## Crystals of two elements: degree of spin polarisation near the Fermi level and Fermi velocity

The table below lists the degree of spin polarisation near the Fermi level and Fermi velocity of 17 crystals of two elements, calculated with r2SCAN in the unnamed plane-wave code. We did not relax the structures again. They had been relaxed earlier with PBE.

```json
[
  {"crystal": "MnCo3 (Cmmm)", "degree of spin polarisation (%)": 55, "mean Fermi velocity (×10⁵ m/s)": 3.70},
  {"crystal": "Ni2Pd (P-3m1)", "degree of spin polarisation (%)": 74, "mean Fermi velocity (×10⁵ m/s)": 3.14},
  {"crystal": "NiPt (C2/m)", "degree of spin polarisation (%)": 70, "mean Fermi velocity (×10⁵ m/s)": 3.23},
  {"crystal": "Fe2Pd (P-3m1)", "degree of spin polarisation (%)": 70, "mean Fermi velocity (×10⁵ m/s)": 3.09},
  {"crystal": "CoPd (C2/m)", "degree of spin polarisation (%)": 72, "mean Fermi velocity (×10⁵ m/s)": 3.39},
  {"crystal": "FePt (P4/mmm)", "degree of spin polarisation (%)": 55, "mean Fermi velocity (×10⁵ m/s)": 5.51},
  {"crystal": "Co2Pd (P-3m1)", "degree of spin polarisation (%)": 65, "mean Fermi velocity (×10⁵ m/s)": 3.83},
  {"crystal": "MnNi3 (P4/mmm)", "degree of spin polarisation (%)": 67, "mean Fermi velocity (×10⁵ m/s)": 3.07},
  {"crystal": "FeNi (C2/m)", "degree of spin polarisation (%)": 65, "mean Fermi velocity (×10⁵ m/s)": 3.43},
  {"crystal": "TiCo (CsCl type)", "degree of spin polarisation (%)": 67, "mean Fermi velocity (×10⁵ m/s)": 4.13},
  {"crystal": "CoCu (WC type)", "degree of spin polarisation (%)": 45, "mean Fermi velocity (×10⁵ m/s)": 5.22},
  {"crystal": "CoSi (CsCl type)", "degree of spin polarisation (%)": 29, "mean Fermi velocity (×10⁵ m/s)": 4.70},
  {"crystal": "Fe3Co (Cmmm)", "degree of spin polarisation (%)": 41, "mean Fermi velocity (×10⁵ m/s)": 5.00},
  {"crystal": "NiPt (P4/mmm)", "degree of spin polarisation (%)": 64, "mean Fermi velocity (×10⁵ m/s)": 3.98},
  {"crystal": "FeO (rock salt)", "degree of spin polarisation (%)": 99, "mean Fermi velocity (×10⁵ m/s)": 3.24},
  {"crystal": "FeO (NiAs type)", "degree of spin polarisation (%)": 100, "mean Fermi velocity (×10⁵ m/s)": 1.52},
  {"crystal": "Ni2Pt (I4/mmm)", "degree of spin polarisation (%)": 70, "mean Fermi velocity (×10⁵ m/s)": 3.38}
]
```

In most cases, the crystals with the higher degree of spin polarisation near the Fermi level showed the lower Fermi velocity. The trend did not hold for CoPd and MnNi3: CoPd had the higher degree of spin polarisation near the Fermi level (72 %, against 67 % for MnNi3), but its Fermi velocity, 3.39 ×10⁵ m/s, was higher than that of MnNi3, 3.07 ×10⁵ m/s. The trend also failed for FePt and CoSi. Although FePt had a higher degree of spin polarisation near the Fermi level than CoSi (55 % vs. 29 %), the Fermi velocity of FePt (5.51 ×10⁵ m/s) was higher than that of CoSi (4.70 ×10⁵ m/s).